**Calculated mean nearest-neighbour distance and work function of films with (100) faces**

The table lists the mean nearest-neighbour distance and work function of 11 films with (100) faces, calculated with r2SCAN+D3(BJ) in the unnamed code.

| crystal | crystal structure | film | mean nearest-neighbour distance (Å) | work function (eV) |
|---|---|---|---|---|
| IrO2(100) | P4_2/mnm | 11.4 Å | 1.946 | 6.143 |
| InAu3Sb2(100) | I4/mmm | 7.9 Å | 2.765 | 4.695 |
| Sr2Cu3O5(100) | Cmmm | 7.8 Å | 1.994 | 4.266 |
| ZrAl3(100) | I4/mmm | 4.0 Å | 2.730 | 3.981 |
| TiSi2(100) | Fddd | 9.5 Å | 2.462 | 3.953 |
| Mg3RuC4(100) | Immm | 5.1 Å | 1.778 | 3.922 |
| BaCu2As2(100) | I4/mmm | 10.5 Å | 2.559 | 3.920 |
| Zr2SiGe(100) | Pmn2_1 | 5.7 Å | 2.587 | 3.720 |
| Li2Mg(100) | Cmcm | 9.8 Å | 2.840 | 3.530 |
| Sc4InN5(100) | C2/m | 13.8 Å | 2.126 | 3.303 |
| Li2VO2F(100) | C2/m | 8.8 Å | 1.909 | 3.001 |

Within these crystals, the work function gives little guide to the mean nearest-neighbour distance.